The table below collects the effective hole mass and minimum direct gap for 13 crystals that contain gallium, computed with WC in Quantum ESPRESSO. Before any of these calculations, the crystal structures had been relaxed with PBEsol, which is another method. The mean atomic mass column isn't a calculated result, since it simply follows from the formula.

```
crystal,mean atomic mass (u),hole mass (mₑ),minimum direct gap (eV)
AlGa2As2P (I-4m2),57.87,0.2,1.214
Al5GaN6 (P3m1),24.06,0.8,3.361
YGaN2 (R-3m),46.66,0.7,1.892
GaInN2 (R-3m),53.14,0.6,0.553
Al3GaSb4 (I-42m),79.71,0.1,0.927
ScAlGaN3 (I4mm),30.61,0.3,0.771
ScGaN2 (R-3m),35.67,0.6,2.839
GaIn2P3 (P3m1),65.38,0.1,0.474
GaBN2 (P3m1),27.14,0.7,3.307
MgScGaO4 (R3m),29.00,1.4,3.257
Ga2AsP (P-4m2),61.34,0.1,0.987
ScGaO3 (R3m),32.54,0.7,2.051
YGa4InN6 (P3m1),47.22,0.6,0.713
```

Of all the crystals here, Al5GaN6 gives the largest minimum direct gap, 3.361 eV, and GaIn2P3 the smallest minimum direct gap, 0.474 eV. On the whole, mean atomic mass and minimum direct gap pull in opposite directions, in the sense that crystals whose mean atomic mass is higher mostly have a smaller minimum direct gap. Take AlGa2As2P and ScAlGaN3, though. The mean atomic mass of AlGa2As2P is higher, 57.87 u to 30.61 u, but its minimum direct gap, at 1.214 eV, is larger than the 0.771 eV of ScAlGaN3.